This table gives calculated values of surface energy and mean nearest-neighbour distance for 10 films that contain indium. The calculations were done with PET-MAD-S 1.6 in UPET 0.3.1.

<table>
<tr><th>crystal</th><th>crystal structure</th><th>film</th><th>surface energy (J/m²)</th><th>mean nearest-neighbour distance (Å)</th></tr>
<tr><td>InCd(010)</td><td>Cmmm</td><td>18.9 Å</td><td>0.5</td><td>3.215</td></tr>
<tr><td>InPb4Te5(100)</td><td>I4/mmm</td><td>4.5 Å</td><td>0.2</td><td>3.006</td></tr>
<tr><td>In2Ag(101)</td><td>I4/mcm</td><td>4.3 Å</td><td>0.6</td><td>2.845</td></tr>
<tr><td>InAlSb2(11-20)</td><td>R3m</td><td>9.0 Å</td><td>0.5</td><td>2.696</td></tr>
<tr><td>Ca3In2As4(001)</td><td>Pnnm</td><td>4.3 Å</td><td>0.8</td><td>2.693</td></tr>
<tr><td>InAs(110)</td><td>zinc blende</td><td>6.6 Å</td><td>0.6</td><td>2.631</td></tr>
<tr><td>AlIn4As5(11-20)</td><td>R3m</td><td>6.4 Å</td><td>0.7</td><td>2.571</td></tr>
<tr><td>Sc2InN3(001)</td><td>Immm</td><td>4.8 Å</td><td>3.3</td><td>2.233</td></tr>
<tr><td>Sc5InN6(100)</td><td>C2/m</td><td>4.8 Å</td><td>3.3</td><td>2.116</td></tr>
<tr><td>ScInN2(11-20)</td><td>R-3m</td><td>6.6 Å</td><td>2.2</td><td>2.114</td></tr>
</table>

Broadly speaking, where the surface energy is higher, the mean nearest-neighbour distance is smaller. Compare Sc2InN3(001) with ScInN2(11-20). Although Sc2InN3(001) has the higher surface energy of the two (3.3 J/m² and 2.2 J/m²), its mean nearest-neighbour distance of 2.233 Å is larger than the 2.114 Å of ScInN2(11-20).